The table lists the minimum direct gap, ionisation energy and electron affinity of 9 films with (110) faces. We calculate all values with PBEsol in VASP.

| crystal | crystal structure | film | minimum direct gap (eV) | ionisation energy (eV) | electron affinity (eV) |
|---|---|---|---|---|---|
| ZrTiO4(110) | Pmc2_1 | 10.7 Å | 3.15 | 7.369 | 4.22 |
| Zn2SeS(110) | – | 8 Å, S at the surface | 1.92 | 5.837 | 3.92 |
| KF(110) | – | 11 Å, K at the surface | 4.79 | 5.610 | 0.82 |
| NaI(110) | – | 11 Å, Na at the surface | 3.17 | 5.556 | 2.38 |
| HgS(110) | – | 10 Å, S at the surface | 0.50 | 5.509 | 5.01 |
| CsCl(110) | CsCl type | 11.5 Å | 4.48 | 5.443 | 0.97 |
| Pb2TeSe(110) | Pmc2_1 | 9.5 Å | 0.36 | 4.461 | 4.10 |
| SiGe(110) | zinc blende | 11.7 Å, H-capped | 0.88 | 4.432 | 3.55 |
| C(110) | diamond | 20.1 Å, H-capped | 2.01 | 2.953 | 0.95 |

At 4.79 eV, the minimum direct gap of KF(110) is the largest minimum direct gap in the table. The smallest minimum direct gap belongs to Pb2TeSe(110), with 0.36 eV. Most crystals follow one pattern here: the larger the minimum direct gap, the smaller the electron affinity.

The trend breaks for ZrTiO4(110) and SiGe(110). Although the minimum direct gap of ZrTiO4(110) is larger (3.15 eV, compared with 0.88 eV for SiGe(110)), the electron affinity of ZrTiO4(110) is larger (4.22 eV, compared with 3.55 eV). ZrTiO4(110) and NaI(110) have nearly the same minimum direct gap (3.15 eV and 3.17 eV), but their electron affinities differ clearly (4.22 eV and 2.38 eV).